The table lists the lattice parameter a and density of 6 crystals of space group R32 that contain carbon, all calculated with r2SCAN in VASP.

```
crystal,a (Å),density (g/cm³)
Ca2SiCO6,5.227,2.73
TaNb5C6,6.408,7.55
Mo3P2C,5.449,7.64
Mo3PC2,5.275,8.03
Ta3C2N,5.217,14.27
Ta3CN2,5.154,14.63
```

Crystals with a higher density mostly had a smaller lattice parameter a. The tendency did not hold for Mo3P2C and Ca2SiCO6. Mo3P2C had a density of 7.64 g/cm³ and a lattice parameter a of 5.449 Å, while Ca2SiCO6 had 2.73 g/cm³ and 5.227 Å, so the higher density came with the larger lattice parameter a.